## Films with (111) faces: density of states near the Fermi level and work function

Here we look at 6 films with (111) faces. For each one, r2SCAN+D3(BJ) calculations in VASP gave the density of states near the Fermi level and work function shown in the table. All structures had first been relaxed with a separate method, PBE.

```
crystal        crystal structure                     film  DOS within 0.2 eV of the Fermi level (states/eV per atom)  work function (eV)
Lu5H8N2(111)                   –   14 Å, N at the surface                                                      0.584               6.465
Cu(111)                      fcc                   12.6 Å                                                      0.306               4.785
CeSn3(111)            Cu3Au type                   10.9 Å                                                      1.489               3.814
Lu5H8Br2(111)                  –  14 Å, Br at the surface                                                      0.134               3.768
Lu5H8I2(111)                   –   14 Å, I at the surface                                                      0.135               3.504
LuH2(111)               fluorite                    8.7 Å                                                      0.130               2.933
```

The highest density of states near the Fermi level in the table belongs to CeSn3(111) (1.489 states/eV per atom), the lowest to LuH2(111) (0.130 states/eV per atom). Crystals with a larger work function mostly have a higher density of states near the Fermi level as well. One pair that goes against it is Lu5H8N2(111) (work function 6.465 eV, density of states near the Fermi level 0.584 states/eV per atom) and CeSn3(111) (work function 3.814 eV, density of states near the Fermi level 1.489 states/eV per atom). Lu5H8N2(111) has the larger work function, yet its density of states near the Fermi level is lower. Compare CeSn3(111) and Lu5H8Br2(111): the work function is almost equal (3.814 eV against 3.768 eV), while the density of states near the Fermi level is 1.489 states/eV per atom against 0.134 states/eV per atom.